Calculated values of distance to the site's neighbours and change in volume per atom are given below for 8 point defects in crystals that contain oxygen. All calculations used PBEsol+D3 and were run in SIESTA.

```
crystal    crystal structure                                                             defect  mean distance to neighbours (Å)  change in volume (%)
Ba2PbO4               I4/mmm                                                             25% Cl                             2.58                 27.87
LiO                 P6_3/mmc                                          K-doped, cell of 32 atoms                             2.28                 10.43
Si2GeSnO8               Cmm2                                                            12.5% H                             2.04                  4.26
SrCaAu4O8                I-4                                                           6.25% Cl                             2.34                  3.50
SiO2                   I-42d  Ga-doped, +1% biaxial strain in the (001) plane, cell of 24 atoms                             1.83                  1.34
MgZnO2                Pmn2_1                      25% Al, +2% biaxial strain in the (001) plane                             1.83                  0.92
ZnO                 wurtzite                                                            12.5% N                             1.92                 -0.20
Bi2SeO2               I4/mmm                                                             10% Ga                             1.93                 -1.26
```

There is a general tendency for the change in volume per atom to be larger where the distance to the site's neighbours is larger. Compare Bi2SeO2 with 10% Ga with Ga-doped SiO2: distance to the site's neighbours 1.93 Å against 1.83 Å, change in volume per atom -1.26 % against 1.34 %. Here the larger distance to the site's neighbours comes with a smaller change in volume per atom, contrary to the tendency.